What follows are calculated density of states near the Fermi level, maximum atomic spin moment and work function for 13 films that contain cobalt. I did the calculations in VASP 6.6.1 at the r2SCAN level. I should mention that the geometries were relaxed beforehand with PBEsol.

<table>
<tr><th>crystal</th><th>crystal structure</th><th>film</th><th>DOS within 0.2 eV of the Fermi level (states/eV per atom)</th><th>max. spin moment of an atom (μB)</th><th>work function (eV)</th></tr>
<tr><td>CoNiPd2(110)</td><td>Pmmm</td><td>8.5 Å</td><td>0.9</td><td>2.2</td><td>4.806</td></tr>
<tr><td>CoNi2(0001)</td><td>–</td><td>12 Å, Co at the surface</td><td>1.3</td><td>2.0</td><td>5.194</td></tr>
<tr><td>SrCo2As2(101)</td><td>I4/mmm</td><td>7.4 Å</td><td>0.4</td><td>0.6</td><td>4.023</td></tr>
<tr><td>FeCo(001)</td><td>–</td><td>8 Å, Fe at the surface</td><td>0.8</td><td>2.9</td><td>5.015</td></tr>
<tr><td>FeCoNi2(110)</td><td>Pmmm</td><td>4.0 Å</td><td>0.8</td><td>3.1</td><td>5.027</td></tr>
<tr><td>Co2Ni(0001)</td><td>CdI2 type</td><td>12.0 Å</td><td>1.1</td><td>2.0</td><td>5.196</td></tr>
<tr><td>Co3Pd(100)</td><td>Imm2</td><td>6.4 Å</td><td>0.8</td><td>2.1</td><td>4.440</td></tr>
<tr><td>MnCo(110)</td><td>CsCl type</td><td>9.9 Å</td><td>0.9</td><td>3.7</td><td>4.511</td></tr>
<tr><td>AlCoCu(110)</td><td>half-Heusler</td><td>7.7 Å</td><td>0.5</td><td>2.0</td><td>4.255</td></tr>
<tr><td>Co2NiPd(110)</td><td>Pmmm</td><td>8.3 Å</td><td>0.9</td><td>2.0</td><td>4.906</td></tr>
<tr><td>CoPt2Ir(010)</td><td>–</td><td>8 Å, Co at the surface</td><td>1.0</td><td>2.2</td><td>4.960</td></tr>
<tr><td>Co5Ru(100)</td><td>C2/m</td><td>12.2 Å</td><td>0.8</td><td>1.9</td><td>5.113</td></tr>
<tr><td>AlCoNiRu(110)</td><td>F-43m</td><td>4.1 Å</td><td>0.9</td><td>1.8</td><td>4.638</td></tr>
</table>

Maximum atomic spin moment and density of states near the Fermi level don't seem to be connected here in any obvious way. I get the largest maximum atomic spin moment for MnCo(110) (3.7 μB) and the smallest maximum atomic spin moment for SrCo2As2(101) (0.6 μB).